## Computed effective electron mass and band gap of selected crystals that contain tin

Calculated values of effective electron mass and band gap are given below for 11 crystals that contain tin. All were obtained with r2SCAN in VASP. Structures relaxed previously with PBEsol were used for these calculations.

| crystal | electron mass (mₑ) | band gap (eV) |
|---|---|---|
| Sr3Hf2SnO9 (P-3m1) | 0.54 | 5.105 |
| HfSn2Pb3O9 (Cmmm) | 0.32 | 3.140 |
| Sr2HfSnO6 (P4/m) | 0.48 | 4.249 |
| Cs2Sn2I3Cl3 (P-4m2) | 0.12 | 0.434 |
| Sn3N4 (P31c) | 0.13 | 0.723 |
| Sr3ZrHfSnO9 (Amm2) | 0.89 | 4.641 |
| SiGe2SnO8 (Pmmm) | 0.27 | 2.248 |
| ZrSnPb2O6 (P4mm) | 0.36 | 2.794 |
| Hf4Si2GeSnO16 (P-4m2) | 0.72 | 4.362 |
| Ti2SnPb3O9 (P4/mmm) | 0.75 | 2.103 |
| In2SnO5 (Pnma) | 0.22 | 1.552 |

Of the crystals listed, Sr3Hf2SnO9 has the largest band gap, at 5.105 eV, and Cs2Sn2I3Cl3 the smallest, at 0.434 eV. A general tendency is seen: as the band gap becomes larger, the effective electron mass mostly becomes larger too. One departure from this is found for HfSn2Pb3O9 compared with Ti2SnPb3O9. The band gap is larger for HfSn2Pb3O9 (3.140 eV against 2.103 eV), but the effective electron mass is smaller (0.32 mₑ against 0.75 mₑ). Averaged over the 5 crystals that contain hafnium, the band gap is 4.299 eV. For the remaining crystals the average is 1.642 eV.